The table below lists the density and net spin moment per atom of 7 crystals of space group C2/m, calculated with PBEsol in the unnamed plane-wave code.

| crystal | density (g/cm³) | net moment per atom (μB) |
|---|---|---|
| LuScMn4O8 | 5.67 | 1.27 |
| Mn2CrTe3 | 7.18 | 0.11 |
| Ti3VO8 | 4.39 | 0.08 |
| NiPt2Ir2 | 20.04 | 0.06 |
| Co3Se4 | 7.64 | 0.04 |
| FeRh2S4 | 6.32 | 0.00 |
| Na2Cu2TeO6 | 4.83 | 0.00 |

Knowing the density of one of these crystals doesn't tell you much about its net spin moment per atom. Taking the 3 crystals that contain oxygen on their own, their net spin moment per atom averages 0.45 μB, against 0.05 μB for the rest.